**Calculated values of formation energy, volume per atom and density across crystals of space group P4/mmm that contain oxygen**

For 10 crystals of space group P4/mmm that contain oxygen, we report the formation energy, volume per atom and density as obtained from calculations with LDA, run in GPAW 26.7.0. The mean atomic mass in the table is not a result of the calculations but follows directly from the chemical formula.

```
crystal	mean atomic mass (u)	formation energy (eV/atom)	volume per atom (Å³)	density (g/cm³)
InPb2SbO6	75	-1.54	13.232	9.4
Sr6SnPbO2	88	-1.69	25.664	5.7
SrWSeO2	76	-1.89	16.038	7.9
MgZnO2	30	-2.33	9.165	5.5
SrNbSeO2	58	-2.36	16.572	5.8
Sr2NbAlO6	39	-3.37	11.574	5.6
Ba2ScTaO6	60	-3.52	13.435	7.4
Ba2ZrTiO6	51	-3.57	13.220	6.4
Ba2HfTiO6	60	-3.59	13.158	7.5
BaCaZr2O6	46	-3.59	13.723	5.5
```

The volume per atom is largest for Sr6SnPbO2, with 25.664 Å³, and smallest for MgZnO2, with 9.165 Å³. As a rule, though not without exceptions, the crystals whose mean atomic mass is higher are also those whose volume per atom is larger. An example that runs the other way is Ba2HfTiO6, whose mean atomic mass of 60 u is higher than the 46 u of BaCaZr2O6, while its volume per atom, 13.158 Å³, is smaller than the 13.723 Å³ found for BaCaZr2O6.